The table below lists the density, volume per atom and formation energy of 9 crystals of space group R32, calculated with PBEsol in VASP.

| crystal | density (g/cm³) | volume per atom (Å³) | formation energy (eV/atom) |
|---|---|---|---|
| LaScIn2O6 | 6.38 | 13.264 | −2.458 |
| Pb5Sb | 10.91 | 29.369 | 0.016 |
| Zn5Be | 7.12 | 13.062 | 0.086 |
| Cr6As5P | 6.68 | 14.872 | −0.198 |
| Pb5As | 10.98 | 27.989 | 0.074 |
| In5Sn | 7.41 | 25.889 | 0.007 |
| Mg5Au | 4.45 | 19.797 | −0.196 |
| Na2SbNO6 | 3.20 | 14.432 | −1.028 |
| Pb5Bi | 11.49 | 29.988 | −0.009 |

- Volume per atom and density follow each other loosely: the crystals with a larger volume per atom are mostly those with a higher density.
- A counterexample is given by Mg5Au and Zn5Be. Although Mg5Au has the larger volume per atom (19.797 Å³ against 13.062 Å³), a lower density is obtained for it (4.45 g/cm³ against 7.12 g/cm³).
- For reference, density equals mean atomic mass over volume per atom. If u and Å³ are used, a factor of 1.6605 gives the result in g/cm³.